The effective hole mass, Debye temperature and birefringence of 7 crystals that contain oxygen were calculated with PBEsol in VASP 6.6.1, and the results are collected in the following table.

```
crystal	structure	hole mass (mₑ)	elastic Debye temperature (K)	birefringence, extraordinary less ordinary index
HfSiO4	I4_1/amd	2.3	600.7	0.058
K2BrClO6	R3m	2.1	263.1	-0.136
LuYScAlO6	R3	1.9	526.7	-0.078
ThHfSi2O8	I-4m2	1.2	490.6	0.060
HfSnO3	R3m	0.8	366.5	-0.083
SrO	rock salt	0.8	441.4	0.000
Li8S3O	Pm-3m	0.8	579.0	0.000
```

If we compare the Debye temperature with the effective hole mass, no clear pattern emerges from these crystals.